Summary of bulk modulus, Poisson's ratio and formation energy for crystals that contain molybdenum

Using VASP with PBE, we calculated the bulk modulus, Poisson's ratio and formation energy of 10 crystals that contain molybdenum. The table summarizes the values.

\begin{tabular}{lrrrr}
\hline
crystal & structure & bulk modulus (GPa) & Poisson's ratio & formation energy (eV/atom) \\
\hline
TlMo3N & Pm-3m & 229 & 0.28 & 0.1348 \\
V2Mo & cubic Laves & 214 & 0.34 & 0.0109 \\
MoPb2 & P6\_222 & 89 & 0.31 & 0.7244 \\
Mo2AsP & Pmn2\_1 & 183 & 0.27 & -0.4054 \\
AlNi2Mo & Heusler & 197 & 0.40 & -0.2002 \\
PtMoSi & half-Heusler & 189 & 0.49 & 0.0583 \\
HfWMo2N4 & P2/m & 326 & 0.25 & -0.6309 \\
Li6MoO6 & R-3 & 90 & 0.27 & -2.0392 \\
CoMoSi & half-Heusler & 206 & 0.32 & -0.2054 \\
MoSi2 & P6\_222 & 207 & 0.21 & -0.4658 \\
\hline
\end{tabular}

Knowing the Poisson's ratio of a crystal in this table says little about its bulk modulus. At the upper end of the bulk modulus values is HfWMo2N4, with 326 GPa. At the lower end is MoPb2, with 89 GPa.